Calculated maximum shift of a host atom and density of states near the Fermi level of point defects in crystals that contain silicon

The table lists the maximum shift of a host atom and density of states near the Fermi level of 7 point defects in crystals that contain silicon. All values were calculated with r2SCAN in the unnamed code.

| crystal | crystal structure | defect | max. shift of a host atom (Å) | DOS within 0.4 eV of the Fermi level (states/eV per atom) |
|---|---|---|---|---|
| Si4Ge3Sn4C5 | Pm | Ge-on-Si antisite (site 2 of 4), cell of 32 atoms | 0.09 | 0.116 |
| CaSi2 | R-3m | Ca vacancy, −1.2% biaxial strain in the (0001) plane, cell of 47 atoms | 0.11 | 0.122 |
| WMoSi4 | Cmmm | Si vacancy (next to 3 Mo, 5 Si and 2 W), cell of 47 atoms | 0.12 | 0.242 |
| Si3GeSnC3 | R3m | Si vacancy (site 3 of 3), cell of 31 atoms | 0.38 | 0.137 |
| TaW2Si6 | C2/m | Si vacancy (next to 5 Si and 5 W), cell of 26 atoms | 0.12 | 0.309 |
| Th2SiGe | Pmc2_1 | Ge interstitial, cell of 33 atoms | 0.56 | 0.594 |
| TiTaSi4 | Amm2 | Ti vacancy, cell of 29 atoms | 0.17 | 0.299 |

The maximum shift of a host atom tends to follow the density of states near the Fermi level. When the density of states near the Fermi level is higher, the maximum shift of a host atom is mostly larger. An exception is the Si vacancy in TaW2Si6. Its density of states near the Fermi level of 0.309 states/eV per atom is higher than the 0.137 states/eV per atom of the Si vacancy in Si3GeSnC3. Its maximum shift of a host atom of 0.12 Å is smaller than the 0.38 Å of the Si vacancy in Si3GeSnC3. Of all crystals here, the Ge interstitial in Th2SiGe has the highest density of states near the Fermi level, with 0.594 states/eV per atom. At the other end is the Ge-on-Si antisite in Si4Ge3Sn4C5, with 0.116 states/eV per atom.